**Calculated ionisation energy and band gap for films that contain oxygen**

This table gives calculated ionisation energy and band gap for 15 films that contain oxygen. All values come from r2SCAN+rVV10 calculations that we run in VASP 6.6.1. The calculations use crystal structures that we relax beforehand with r2SCAN.

| crystal | crystal structure | film | ionisation energy (eV) | band gap (eV) |
|---|---|---|---|---|
| NbVO5(010) | Cm | 9.2 Å | 7.02 | 2.1 |
| Ta2O5(010) | Pmmn | 19.5 Å | 5.87 | 1.4 |
| MgZnO2(11-20) | P3m1 | 4.9 Å | 5.84 | 2.7 |
| SiO2(001) | rutile | 9.4 Å | 7.04 | 3.3 |
| CdO(11-20) | wurtzite | 5.5 Å | 5.90 | 1.1 |
| ZrO2(100) | P4_2/nmc | 9.0 Å | 5.38 | 3.5 |
| LaOF(0001) | R-3m | 13.4 Å | 5.83 | 4.4 |
| Bi2SeO2(101) | I4/mmm | 3.7 Å | 5.26 | 1.9 |
| CsClO3(11-20) | R3m | 6.3 Å | 6.61 | 6.0 |
| KClO3(010) | P2_1/m | 11.2 Å | 7.02 | 5.7 |
| TiO2(100) | rutile | 4.6 Å | 8.34 | 3.6 |
| ZrGeO4(010) | Cmmm | 6.7 Å | 7.83 | 2.3 |
| Al2CO(11-20) | P-6m2 | 5.2 Å | 5.00 | 2.1 |
| LiHC2O2(010) | P-1 | 9.4 Å | 6.62 | 3.4 |
| LaVO4(110) | I4_1/amd | 10.5 Å | 7.42 | 3.2 |

TiO2(100) has the highest ionisation energy in the table (8.34 eV), and Al2CO(11-20) has the lowest ionisation energy (5.00 eV). The ionisation energy does not follow the band gap in any clear way here.